Table of maximum atomic spin moment and effective electron mass for crystals that contain strontium

The table lists the maximum atomic spin moment and effective electron mass of 8 crystals that contain strontium, calculated with r2SCAN in VASP 6.6.1. The mean atomic mass was obtained from the formula of each crystal, not calculated.

| crystal | structure | mean atomic mass (u) | max. spin moment of an atom (μB) | electron mass (mₑ) |
|---|---|---|---|---|
| K2SrNiN6O12 | Fm-3 | 22.8 | 1.48 | 4.1 |
| Sr2NiMoO6 | I4/m | 42.6 | 1.67 | 1.2 |
| Sr2NiSeO6 | I4/m | 40.9 | 1.68 | 1.0 |
| Sr3Mn2O8 | R-3m | 38.5 | 1.68 | 1.7 |
| Sr2LuFeO6 | Fm-3m | 50.2 | 2.57 | 0.9 |
| BaSrMn2O6 | P-6m2 | 43.1 | 2.81 | 1.0 |
| BaSrMn2O6 | P-3m1 | 43.1 | 2.81 | 1.0 |
| Sr2MnO3 | C2/c | 46.4 | 4.28 | 0.4 |

Sr2MnO3 has the largest maximum atomic spin moment (4.28 μB) and K2SrNiN6O12 the smallest maximum atomic spin moment (1.48 μB). The effective electron mass is usually smaller where the maximum atomic spin moment is larger. The trend does not hold for BaSrMn2O6 (P-6m2) and Sr2LuFeO6, among others: BaSrMn2O6 (P-6m2) has the larger maximum atomic spin moment of the two (2.81 μB against 2.57 μB) but a larger effective electron mass (1.0 mₑ against 0.9 mₑ). Grouping the crystals by whether they contain nickel gives a mean maximum atomic spin moment of 1.61 μB for the 3 that do and 2.83 μB for the others.